Listed in the table are the elastic constant C13, elastic constant C33 and transverse speed of sound of 9 crystals that contain phosphorus, computed with MACE-MPA-0 using the MACE code.

```
crystal             C13 (GPa)  C33 (GPa)  transverse speed of sound (km/s)
Al3PN2 (P3m1)           91.64        303                               4.8
Al2In2Sb2PN (P3m1)      39.71        111                               2.1
Ca3BiAs2P (P-6m2)       12.25         92                               1.8
LaZnPO (R-3m)           65.62        204                               2.9
Ga2PN (P-4m2)           64.39        120                               2.7
VMnAsP (P3m1)          110.93        249                               3.7
Ge3Sn3P8 (R-3m)         50.44        105                               2.0
ZnSnAsP (R3m)           23.21         67                               2.1
Mn4CoP (P4/mcc)        107.37        281                               2.8
```

Al3PN2 stands out with the highest transverse speed of sound in the table (4.8 km/s), while the lowest transverse speed of sound belongs to Ca3BiAs2P (1.8 km/s). A higher elastic constant C33 and a higher transverse speed of sound tend to go together in these crystals, even if not every crystal fits the pattern. Ge3Sn3P8 and ZnSnAsP are an example that does not fit. Although the elastic constant C33 of Ge3Sn3P8 is higher (105 GPa, versus 67 GPa for ZnSnAsP), its transverse speed of sound is lower (2.0 km/s, versus 2.1 km/s).